Computed density, mean nearest-neighbour distance and band gap, crystals that contain oxygen

Below are density, mean nearest-neighbour distance and band gap for 10 crystals that contain oxygen. All values come from PBEsol calculations run in GPAW 26.7.0.

```
crystal             density (g/cm³)  mean nearest-neighbour distance (Å)  band gap (eV)
TiO2 (C2)                      1.79                                 1.81           3.62
ZrSiN2O (Cc)                   3.54                                 1.73           3.39
ZrTiO4 (Pmma)                  4.42                                 1.98           2.06
YVO4 (I4_1/a)                  4.87                                 1.83           2.71
SnSiO4 (I4_1/amd)              5.45                                 1.72           2.28
TlAgGe2O6 (R-3)                6.53                                 2.02           0.44
TiWO4 (Cmmm)                   7.61                                 1.97           0.00
BaSr2Hf3O9 (P-3m1)             7.78                                 2.23           3.60
VWO4 (P2_1)                    7.98                                 1.92           0.00
WSO (Cmmm)                     9.11                                 2.12           0.00
```

In general, the band gap decreases as the density increases, though not in every case. Compare BaSr2Hf3O9 and ZrTiO4. With 7.78 g/cm³, the density of BaSr2Hf3O9 is higher than the 4.42 g/cm³ of ZrTiO4, yet its band gap, 3.60 eV, is larger than 2.06 eV.

Not every crystal here is known to exist outside calculations, and this kind of calculation does not show which ones can be made.